**Crystals of space group R-3 that contain oxygen: reflectance at 589 nm, density and extinction coefficient at 589 nm**

For 6 crystals of space group R-3 that contain oxygen, the table reports the reflectance at 589 nm, density and extinction coefficient at 589 nm. These are calculated values: VASP 6.6.1 was used with r2SCAN+rVV10 throughout.

```
crystal	reflectance at 589 nm (%)	density (g/cm³)	extinction coefficient at 589 nm
Mn3MoO6	10.36	5.19	0.582
Ge2O3	13.16	4.88	0.000
Mn3TeO6	13.22	5.39	0.107
GeSnO3	14.05	5.23	0.000
Sn2O3	15.31	5.66	0.000
Mn3WO6	22.02	6.33	1.085
```

In most cases, a crystal whose density is higher also has a reflectance at 589 nm that is higher, although there are exceptions. Compare Mn3MoO6 with Ge2O3. Although Mn3MoO6 has the higher density (5.19 g/cm³, against 4.88 g/cm³ for Ge2O3), its reflectance at 589 nm of 10.36 % is lower than the 13.16 % of Ge2O3.